**Calculated substitution energy and distance to the site's neighbours of selenium-doped crystals that contain phosphorus**

Please find below the substitution energy and distance to the site's neighbours of 11 selenium-doped crystals that contain phosphorus, which I calculated with PBEsol in VASP 6.6.1.

```
crystal    crystal structure                      defect  substitution energy (eV)  mean distance to neighbours (Å)
GaP              zinc blende  Se-doped, cell of 32 atoms                      0.85                           2.5213
AlP                 wurtzite  Se-doped, cell of 36 atoms                      0.57                           2.5158
Al2InAsP2               P3m1  Se-doped, cell of 24 atoms                      0.37                           2.6320
CaZn2P2                P-3m1  Se-doped, cell of 30 atoms                      0.14                           2.6348
Al6SbAsP4                 Cm  Se-doped, cell of 36 atoms                      0.57                           2.5391
LiMgP           half-Heusler  Se-doped, cell of 48 atoms                     -0.05                           2.7195
InPd5P                P4/mmm  Se-doped, cell of 28 atoms                      1.58                           2.4827
Na4HgP2                 R-3m  Se-doped, cell of 28 atoms                     -0.67                           2.5405
AlGa3P2N2               P3m1  Se-doped, cell of 32 atoms                      0.49                           2.4771
Sb4AsPS4                  Cm  Se-doped, cell of 30 atoms                      0.08                           2.7534
NbP                   I4_1md  Se-doped, cell of 36 atoms                      0.48                           2.5695
```

The distance to the site's neighbours is largest for Se-doped Sb4AsPS4 and smallest for Se-doped AlGa3P2N2, at 2.7534 Å and 2.4771 Å. There is a general tendency for the distance to the site's neighbours to be smaller where the substitution energy is higher. An exception can be seen in Se-doped GaP, whose substitution energy (0.85 eV) is higher than that of Se-doped AlGa3P2N2 (0.49 eV), while its distance to the site's neighbours (2.5213 Å) is larger than that of Se-doped AlGa3P2N2 (2.4771 Å). Likewise, Se-doped CaZn2P2 has a higher substitution energy than Se-doped Na4HgP2, at 0.14 eV against -0.67 eV, but a larger distance to the site's neighbours, at 2.6348 Å against 2.5405 Å. The 3 crystals that contain arsenic have a mean distance to the site's neighbours of 2.6415 Å, the others one of 2.5577 Å. The defects in question are neutral. In computing their energies, atoms are taken to be exchanged with the pure elements.